Calculations with CHGNet 0.3.0 in the chgnet package gave the volume per atom and density of 7 crystals that contain calcium. The table shows the results. Unlike the other columns, the mean atomic mass is not computed. It is fixed by the formula.

```
crystal	structure	volume per atom (Å³)	density (g/cm³)	mean atomic mass (u)
SrCaAl2O6	P4/mmm	10.9	4.229	27.77
Ca2VInO6	P2_1/c	12.3	4.613	34.19
SrCaZr2O6	P4/mmm	14.6	4.614	40.61
CaTi2PbO6	P4/mmm	12.1	6.002	43.90
SrCaFeBiO6	F-43m	13.7	5.941	48.85
CaFe2As2	I4/mmm	16.6	6.038	60.32
CaAu5	F-43m	20.4	13.910	170.82
```

CaAu5 has the highest density in the table, 13.910 g/cm³. SrCaAl2O6 has the lowest, 4.229 g/cm³. The density tends to follow the mean atomic mass. When the mean atomic mass is higher, the density is mostly higher. SrCaFeBiO6 and CaTi2PbO6 break the pattern. The mean atomic mass is 48.85 u for SrCaFeBiO6 and 43.90 u for CaTi2PbO6. The density is 5.941 g/cm³ for SrCaFeBiO6 and 6.002 g/cm³ for CaTi2PbO6, so that of SrCaFeBiO6 is lower.